Calculated volume per atom and bulk modulus of crystals of three elements

For 17 crystals of three elements, this entry gives volume per atom and bulk modulus as obtained from PBEsol calculations in VASP 6.6.1.

```
crystal,structure,volume per atom (Å³),bulk modulus (GPa)
Mn3GaN,Pm-3m,10.4,261.98
Sc5GaN6,C2/m,10.9,215.94
Zr3NbC4,Pm-3m,12.2,256.74
VNiSi,half-Heusler,13.3,183.85
ZrGeO3,cubic perovskite,13.7,171.35
LuInO3,R-3c,13.8,136.62
TiHgPd2,Heusler,16.0,169.11
Ti2GeO6,C2,17.1,9.44
Li2CdPb,Heusler,19.1,37.46
Ca3ZnS4,Pm-3m,21.0,65.32
LiInS2,P3m1,22.4,36.69
Na5Br2Cl3,C2/m,23.5,24.58
LaAlHg2,Heusler,23.6,69.82
Ga4SbAs3,P3m1,24.1,63.33
KMnP,P4/nmm,25.9,11.69
Al4BSb5,Imm2,26.8,59.36
K4BeP2,R-3m,31.3,19.04
```

The bulk modulus and the volume per atom mostly move in opposite directions in this table. Against the trend, Ga4SbAs3 combines a higher bulk modulus than Ti2GeO6 (63.33 GPa versus 9.44 GPa) with a larger volume per atom (24.1 Å³ versus 17.1 Å³). A mean bulk modulus of 180.42 GPa holds for the 3 crystals that contain gallium. For the remaining crystals it is 89.36 GPa.